The following 14 palladium-doped crystals were calculated with r2SCAN in VASP 6.6.1. The table gives their distance to the site's neighbours, density of states near the Fermi level, substitution energy and change in volume per atom.

```
crystal  crystal structure                      defect  mean distance to neighbours (Å)  DOS within 0.4 eV of the Fermi level (states/eV per atom)  substitution energy (eV)  change in volume (%)
Co2NiS4             spinel  Pd-doped, cell of 28 atoms                            2.289                                                      0.539                     0.589                 1.988
In2Pt         antifluorite  Pd-doped, cell of 24 atoms                            2.771                                                      0.397                     0.380                -0.052
Ni2Ge             P6_3/mmc  Pd-doped, cell of 36 atoms                            2.601                                                      0.554                     0.329                 1.503
PtIr7                 Cmmm  Pd-doped, cell of 32 atoms                            2.737                                                      0.993                     0.156                -0.125
YIr2           cubic Laves  Pd-doped, cell of 24 atoms                            2.697                                                      0.654                     0.126                 0.177
NiAs2                 Pnnm  Pd-doped, cell of 24 atoms                            2.482                                                      0.336                    -0.038                 2.053
LaAl3Au               I4mm  Pd-doped, cell of 25 atoms                            2.485                                                      0.298                    -0.142                -0.369
Ag3Pt           Cu3Au type  Pd-doped, cell of 32 atoms                            2.867                                                      0.290                    -0.243                -0.018
TaNbRu6             P4/mmm  Pd-doped, cell of 32 atoms                            2.763                                                      1.035                    -0.394                 0.131
ZrAu2               I4/mmm  Pd-doped, cell of 27 atoms                            2.896                                                      0.472                    -0.657                -0.472
ScAl             CsCl type  Pd-doped, cell of 32 atoms                            2.895                                                      0.512                    -0.703                 0.002
Nb                     bcc  Pd-doped, cell of 32 atoms                            2.857                                                      1.280                    -0.709                -0.675
Li2AgSn              F-43m  Pd-doped, cell of 32 atoms                            2.773                                                      0.265                    -0.777                -1.188
AuSb2                 Pa-3  Pd-doped, cell of 24 atoms                            2.716                                                      0.405                    -0.854                -1.230
```

- As a rule, the change in volume per atom rises as the substitution energy rises, although individual crystals deviate.
- One exception is Pd-doped In2Pt compared with Pd-doped NiAs2. Its substitution energy of 0.380 eV exceeds the -0.038 eV of Pd-doped NiAs2, while its change in volume per atom of -0.052 % is smaller than the 2.053 % of Pd-doped NiAs2.
- The tendency also fails for Pd-doped PtIr7 relative to Pd-doped TaNbRu6. The substitution energy of Pd-doped PtIr7 is higher (0.156 eV compared with -0.394 eV), whereas its change in volume per atom is smaller, with -0.125 % compared with 0.131 %.
- The 3 crystals that contain nickel have a mean substitution energy of 0.293 eV, against -0.347 eV for the others.
- The largest and smallest values of substitution energy are found for Pd-doped Co2NiS4 (0.589 eV) and Pd-doped AuSb2 (-0.854 eV) respectively.